For 13 crystals that contain caesium, the band gap and density were calculated with PBEsol using VASP, and the results are collected in the table.

| crystal | structure | band gap (eV) | density (g/cm³) |
|---|---|---|---|
| Cs2NaCl3 | P-3m1 | 4.635 | 3.23 |
| CsSrBrCl2 | P4mm | 4.664 | 3.26 |
| CsRbSe | P4/nmm | 1.803 | 3.68 |
| Cs2AlInBr4Cl2 | I4/mmm | 2.010 | 4.02 |
| CsLiSe2 | P6_3/mmc | 1.026 | 4.04 |
| Cs4NaTa2AgS8 | F222 | 2.433 | 4.06 |
| Cs2AgBiCl6 | P4/mmm | 0.000 | 4.20 |
| CsCr2P2 | I4/mmm | 0.000 | 4.45 |
| Cs5RbO6 | Imm2 | 1.717 | 4.72 |
| CsKAgBiI5Br | Imm2 | 0.669 | 4.88 |
| Cs2MgHfBr6 | P-3m1 | 0.000 | 4.94 |
| Cs3Bi | Fm-3m | 0.377 | 5.20 |
| Cs2AuAsI6 | P4/mmm | 0.000 | 5.64 |

The density ranged from 3.23 g/cm³ for Cs2NaCl3 to 5.64 g/cm³ for Cs2AuAsI6, so these two crystals had the lowest and the highest density in the set. The density and the band gap mostly ran in opposite directions: crystals with a higher density generally showed a smaller band gap. Comparing CsKAgBiI5Br with Cs2AgBiCl6 went against the tendency: the density of CsKAgBiI5Br was higher (4.88 g/cm³ against 4.20 g/cm³), yet its band gap was larger (0.669 eV against 0.000 eV). Averaged over the 4 crystals that contain chlorine, the density was 3.68 g/cm³. For the other crystals, the mean was 4.62 g/cm³. The band gaps came from PBEsol, which usually gives values below those measured. It should be kept in mind that calculations of this kind do not establish that every crystal here can be made. Some are known only on paper.